Calculations with PBEsol in VASP provide the maximum gap near the Fermi level and change in volume per atom of 10 point defects in crystals that contain lanthanum, which are given in the table below.

```
crystal     crystal structure                      defect  max. gap near the Fermi level (eV)  change in volume (%)
La2TaNbO8                  P2  Lu-doped, cell of 24 atoms                                3.50                  -3.3
NaLaO2                   R-3m  Li-doped, cell of 28 atoms                                3.94                  -1.0
NaLaMg4Bi4               P2/m                    6.25% Te                                0.49                  -0.3
LaCuTeO                P4/nmm  Sb-doped, cell of 32 atoms                                0.92                   0.1
LaYTa2O8                   P2  Zr-doped, cell of 24 atoms                                3.94                   0.7
LaYAl2O6                  R32  Sr-doped, cell of 40 atoms                                4.48                   0.7
LaYO3                    P3m1                      25% Ca                                4.18                   0.8
La3ScO6                  Amm2                     8.33% F                                3.39                   1.1
LaNbO4                   C2/c  Sr-doped, cell of 24 atoms                                4.17                   2.4
SrLaAlO4                 I4mm  Br-doped, cell of 35 atoms                                2.93                   4.2
```

In this table, the change in volume per atom and the maximum gap near the Fermi level show no clear relation.